**Mean nearest-neighbour distance and density for a set of crystals that contain indium**

In this example we computed the mean nearest-neighbour distance and density of 9 crystals that contain indium. Every calculation used PBE+D3(BJ) and was run in VASP.

| crystal | mean nearest-neighbour distance (Å) | density (g/cm³) |
|---|---|---|
| InB2Sb3 (P-6m2) | 2.34 | 6.1 |
| In4Te3S3 (Cm) | 2.62 | 5.8 |
| GaInSb2 (R3m) | 2.70 | 5.6 |
| Ga3In9Te2Se9S (P31m) | 2.62 | 5.4 |
| In2Se3 (Imm2) | 2.58 | 5.4 |
| GaInSeS (Cm) | 2.45 | 5.3 |
| LiInNF (R3m) | 2.11 | 5.0 |
| AlIn2Te2S2 (P3m1) | 2.63 | 5.0 |
| Zn2In2S5 (P-3m1) | 2.53 | 5.0 |

We looked for a trend between the density and the mean nearest-neighbour distance and did not find one in this table. Of all the crystals, GaInSb2 had the largest mean nearest-neighbour distance (2.70 Å), while LiInNF had the smallest (2.11 Å). A calculation of this kind could not tell us whether all of these crystals can be made. Several of them exist only on paper.